Using SevenNet at the SevenNet-l3i5 level, I obtained the elastic constant C44, Poisson's ratio and Young's modulus for 18 crystals of four elements, as tabulated below.

```
crystal             C44 (GPa)  Poisson's ratio  Young's modulus (GPa)
LaYAl2O6 (P-3m1)          111            0.345                  144.5
TaVSiC (R3m)               75            0.350                  170.5
EuAl9CoPd (P-6m2)          29            0.367                   66.5
NbCrWN3 (R32)              54            0.351                  234.8
ScAlSiO (R-3m)             62            0.347                   77.1
Ti2Ta3NbN6 (P-6m2)         98            0.309                  325.9
HfNb2V2N5 (I4mm)           40            0.366                  230.4
TaNbVC3 (I4mm)            111            0.291                  425.0
Al2Ga4As3P3 (P3m1)         27            0.285                   85.7
Li2TaNbSe6 (R-3)           36            0.279                   63.4
Zr2HfTiN4 (I-4m2)         101            0.287                  330.3
Mn2Co4HgGe (R-3m)          33            0.407                  105.5
TiVPb2O6 (P4/mmm)          78            0.314                  182.4
Ca2ZnCdS4 (P4/mmm)         26            0.279                   82.9
AlCoCuIr (I-4m2)           73            0.401                  119.2
Zr2SiGeO8 (I-4)            66            0.332                  217.1
Al3AsPN (P3m1)             28            0.347                   74.3
Lu2CdSiO6 (R-3)            44            0.315                  147.3
```

Crystals with a higher Young's modulus tend to have a higher elastic constant C44 as well. Compare NbCrWN3 and LaYAl2O6. The Young's modulus of NbCrWN3 is higher (234.8 GPa against 144.5 GPa), but its elastic constant C44 is lower (54 GPa against 111 GPa), contrary to the tendency. Likewise, the Young's modulus of HfNb2V2N5 (230.4 GPa) is higher than that of AlCoCuIr (119.2 GPa), while the elastic constant C44 of HfNb2V2N5 (40 GPa) is lower than that of AlCoCuIr (73 GPa). Among the crystals, 3 contain titanium. Their mean elastic constant C44 is 92 GPa, compared with 54 GPa for the others. A nearly identical Young's modulus (144.5 GPa for LaYAl2O6, 147.3 GPa for Lu2CdSiO6) does not imply a similar elastic constant C44: the values are 111 GPa and 44 GPa.